Computed change in volume per atom, distance to the site's neighbours, substitution energy and maximum atomic spin moment of point defects in crystals that contain barium

Below are the change in volume per atom, distance to the site's neighbours, substitution energy and maximum atomic spin moment of 12 point defects in crystals that contain barium, all calculated with PBE in VASP.

```
crystal     crystal structure                      defect  change in volume (%)  mean distance to neighbours (Å)  substitution energy (eV)  max. spin moment of an atom (μB)
BaYCu2O5               P4/mmm  Co-doped, cell of 36 atoms                   0.1                             1.87                     -1.39                             1.121
Ba2FeMoO6               Fm-3m   W-doped, cell of 40 atoms                   0.3                             1.95                     -0.75                             3.711
BaNaPdH3             P6_3/mmc  Sr-doped, cell of 36 atoms                   1.8                             2.58                     -0.02                             0.059
Ba2SnO4                  Pbam  Ga-doped, cell of 28 atoms                   7.7                             2.37                      0.88                             0.281
BaHgGeSe4                Ama2   B-doped, cell of 28 atoms                  -2.0                             2.08                      1.50                             0.263
BaMgCl2F2                  Cm   O-doped, cell of 24 atoms                  -0.2                             2.03                      1.79                             0.615
BaTiO3                   Amm2   V-doped, cell of 30 atoms                  -0.9                             1.91                      2.43                             0.836
BaMgSe2                  R-3m  Bi-doped, cell of 28 atoms                   2.6                             3.04                      3.06                             0.276
BaSrCl2F2                Imma  Se-doped, cell of 24 atoms                   1.5                             3.26                      3.31                             0.494
BaLaGaO4           P2_12_12_1  Cd-doped, cell of 28 atoms                   1.6                             2.17                      4.04                             0.219
Ba2SrTi3O9               Amm2  Fe-doped, cell of 30 atoms                  -0.3                             2.02                      6.34                             3.061
Ba2ScTaO6                Amm2   P-doped, cell of 30 atoms                   4.5                             2.46                      6.35                             0.321
```

Of all the crystals here, W-doped Ba2FeMoO6 has the largest maximum atomic spin moment (3.711 μB) and Sr-doped BaNaPdH3 the smallest (0.059 μB). There is a tendency for a larger distance to the site's neighbours to come with a smaller maximum atomic spin moment. Se-doped BaSrCl2F2 doesn't follow this. Its distance to the site's neighbours is larger than that of Cd-doped BaLaGaO4 (3.26 Å against 2.17 Å), yet its maximum atomic spin moment, 0.494 μB, is larger than the 0.219 μB of Cd-doped BaLaGaO4.

The defects are neutral, and their energies are for atoms exchanged with the pure elements.